For 10 crystals that contain tellurium, the table gives the volume per atom, density and band gap as calculated with PBE in Quantum ESPRESSO.

```
crystal            volume per atom (Å³)  density (g/cm³)  band gap (eV)
K2TeCl6 (Fm-3m)                    31.1             2.49          2.551
Be3HgTe4 (P-43m)                   26.0             5.90          0.922
Zn4PTe2Br (Pmm2)                   27.4             4.76          0.822
ZnCdTeSe (Pmm2)                    29.4             5.42          0.461
Cd5Te3Se2 (Cm)                     33.6             5.44          0.381
Ba2CoNiTe4 (P4mm)                  29.5             6.36          0.000
Au2Ge2Te5 (P-3m1)                  26.2             8.30          0.000
GeSnTeSe (P4/mmm)                  27.7             5.96          0.000
Cd3TeSeS (P3m1)                    30.6             5.20          0.000
Sn2TeSe (P-6m2)                    30.7             6.00          0.000
```

The data show a broad trend in which the density is lower where the band gap is larger. The tendency does not hold for Be3HgTe4 and Cd3TeSeS. With a band gap of 0.922 eV, Be3HgTe4 exceeds Cd3TeSeS (0.000 eV) in this respect, but its density of 5.90 g/cm³ is higher than that of Cd3TeSeS, which is 5.20 g/cm³. With 8.30 g/cm³, Au2Ge2Te5 tops the table in density, and K2TeCl6 comes last with 2.49 g/cm³.